Change in volume per atom and distance to the site's neighbours of point defects in crystals that contain tin

Here are calculated values for 11 point defects in crystals that contain tin, covering change in volume per atom and distance to the site's neighbours, obtained with r2SCAN using VASP.

```json
[
  {"crystal": "AuSn", "crystal structure": "NiAs type", "defect": "12.5% Pd", "change in volume (%)": -3.05, "mean distance to neighbours (Å)": 2.81},
  {"crystal": "Si7Sn", "crystal structure": "I-42m", "defect": "As-doped, cell of 32 atoms", "change in volume (%)": -1.63, "mean distance to neighbours (Å)": 2.46},
  {"crystal": "In2CdSnAs4", "crystal structure": "I-42m", "defect": "Ga-doped, cell of 32 atoms", "change in volume (%)": -1.62, "mean distance to neighbours (Å)": 2.47},
  {"crystal": "Si5GeSn2", "crystal structure": "R3m", "defect": "P-doped, cell of 32 atoms", "change in volume (%)": -0.25, "mean distance to neighbours (Å)": 2.43},
  {"crystal": "HfZn2SnO6", "crystal structure": "R3", "defect": "Al-doped, cell of 40 atoms", "change in volume (%)": -0.20, "mean distance to neighbours (Å)": 1.88},
  {"crystal": "BeSnAs2", "crystal structure": "I-42d", "defect": "10% In", "change in volume (%)": -0.17, "mean distance to neighbours (Å)": 2.62},
  {"crystal": "YAuSn", "crystal structure": "P6_3mc", "defect": "8.33% Cd", "change in volume (%)": 0.52, "mean distance to neighbours (Å)": 2.99},
  {"crystal": "Nb3Sn", "crystal structure": "Pm-3n", "defect": "4.17% Zr", "change in volume (%)": 0.78, "mean distance to neighbours (Å)": 3.12},
  {"crystal": "Cu5AgSn2", "crystal structure": "Pmm2", "defect": "25% Sb", "change in volume (%)": 0.86, "mean distance to neighbours (Å)": 2.86},
  {"crystal": "Si3Sn", "crystal structure": "P-6m2", "defect": "In-doped, cell of 32 atoms", "change in volume (%)": 1.60, "mean distance to neighbours (Å)": 2.55},
  {"crystal": "Si5SnC6", "crystal structure": "R3", "defect": "5% Sb", "change in volume (%)": 2.12, "mean distance to neighbours (Å)": 2.09}
]
```

There is no obvious connection between the distance to the site's neighbours and the change in volume per atom across these crystals. Looking at the change in volume per atom, the extremes are Si5SnC6 with 5% Sb at 2.12 % and AuSn with 12.5% Pd at -3.05 %.